## A table of crystals that contain phosphorus and their minimum direct gap, effective hole mass and effective electron mass

Below are calculated minimum direct gap, effective hole mass and effective electron mass for 10 crystals that contain phosphorus. The calculations used r2SCAN and ran in VASP 6.6.1. Before these calculations, the structures had been relaxed with PBE. The mean atomic mass is bookkeeping. It follows from the formula of each crystal.

```
crystal      structure  minimum direct gap (eV)  hole mass (mₑ)  electron mass (mₑ)  mean atomic mass (u)
In8As3P5            Pm                    0.473            0.11               0.041                    81
Al2In5As3P4        R3m                    0.716            0.19               0.069                    70
GaIn3P4             Cm                    0.882            0.21               0.089                    67
AlGa2AsP2         P3m1                    1.523            0.21               0.126                    51
Al2GaP2N         I-4m2                    0.739            0.31               0.155                    33
LiMgP            P-62m                    1.085            0.37               0.306                    21
Al3In3AsP5        Pmm2                    1.713            0.30               0.327                    55
Al5AsP4            R3m                    2.695            0.39               0.331                    33
B4P3N             Pmm2                    0.906            0.29               0.378                    19
BaSr2P2O8         R-3m                    6.263            2.09               0.431                    39
```

There is a clear trend. A larger effective electron mass tends to come with a larger minimum direct gap. A few crystals may break it. The tendency does not hold for B4P3N and AlGa2AsP2. With 0.378 mₑ against 0.126 mₑ, B4P3N has the larger effective electron mass, but with 0.906 eV against 1.523 eV, its minimum direct gap is smaller. At the top for minimum direct gap stands BaSr2P2O8, with 6.263 eV. At the bottom stands In8As3P5, with 0.473 eV.